None of the numbers in this table were measured. They are the band gaps of 14 crystals of two elements, computed with r2SCAN+D4 in the unnamed plane-wave code. One column is different in kind: the mean atomic mass is simply worked out from the formula of each crystal.

| crystal | band gap (eV) | mean atomic mass (u) |
|---|---|---|
| Sb2Te3 (tetradymite) | 0.3 | 125.26 |
| CuCl2 (C2/m) | 0.7 | 44.82 |
| CuF2 (rutile) | 0.0 | 33.85 |
| CrCl2 (Pnnm) | 0.9 | 40.97 |
| SiC (zinc blende) | 1.7 | 20.05 |
| Ga2O3 (corundum) | 3.6 | 37.49 |
| VSi2 (P6_422) | 0.0 | 35.70 |
| Sb2O3 (Fd-3m) | 3.5 | 58.30 |
| SnSe (Cmcm) | 0.5 | 98.84 |
| NaH (CsCl type) | 1.6 | 12.00 |
| InSe (P6_3/mmc) | 0.9 | 96.90 |
| GaAs (zinc blende) | 1.1 | 72.32 |
| PbS (Cmcm) | 1.4 | 119.63 |
| HgTe (P3_121) | 0.8 | 164.09 |

The mean atomic mass does not appear to follow the band gap in any clear way for this set of crystals.